Calculated values of elastic constant C12, longitudinal speed of sound and Poisson's ratio are reported here for 10 crystals of four elements. They were obtained with UPET 0.3.1 at the PET-OMat-S level.

```
crystal               C12 (GPa)  longitudinal speed of sound (km/s)  Poisson's ratio
TiCrCN (R3m)             145.98                               7.965             0.29
TaMnAlRh (F-43m)         127.79                               5.848             0.26
Ti2TaSiC4 (P3m1)         124.69                               6.808             0.33
Ti4Al3CoCu8 (P4/mmm)     120.76                               5.254             0.36
ZrVSiC (R3m)             102.64                               6.296             0.36
CrAlInCu (P4mm)           56.10                               4.820             0.29
Sr2CdMoS6 (I4/m)          42.51                               4.433             0.36
ZnAlSbTe (R3m)            29.05                               4.099             0.26
Al2InAs2P (I-4m2)         27.19                               5.290             0.27
KV2SbO8 (R-3)             −0.37                               3.994             0.04
```

On the whole, the longitudinal speed of sound tends to be higher where the elastic constant C12 is higher. The trend does not hold for CrAlInCu and Al2InAs2P. The elastic constant C12 is higher for CrAlInCu (56.10 GPa) than for Al2InAs2P (27.19 GPa), but the longitudinal speed of sound of CrAlInCu, 4.820 km/s, is lower than the 5.290 km/s of Al2InAs2P. TiCrCN shows the highest elastic constant C12 of all entries, 145.98 GPa. At the other end of the range lies KV2SbO8, with −0.37 GPa. The mean elastic constant C12 is 130.48 GPa for the 3 crystals that contain titanium and 54.99 GPa for those that do not.